For this exercise, the band gap and formation energy of 10 crystals of space group P3m1 were calculated with N12, using VASP, and collected in the table below.

```
crystal      band gap (eV)  formation energy (eV/atom)
InCuSe2                0.0                       -0.32
Ti2NbSiC4              0.0                        0.03
Zr2NbSiC4              0.0                        0.08
Rb2KTaNb2O9            2.6                       -2.49
AlGaInAs3              0.3                       -0.25
AlGaInSb3              0.0                       -0.05
Rb2KNb3O9              2.7                       -2.45
AlGaInN3               1.0                       -0.40
Hf2NbSiC4              0.0                        0.03
CdSnPbS3               0.6                       -0.38
```

When the crystals were compared by formation energy and by band gap, a higher formation energy was mostly matched by a smaller band gap. Comparing AlGaInAs3 with InCuSe2 gave a counterexample. The formation energy of AlGaInAs3, -0.25 eV/atom, was higher than that of InCuSe2, -0.32 eV/atom, whereas its band gap, 0.3 eV, was larger than the 0.0 eV found for InCuSe2.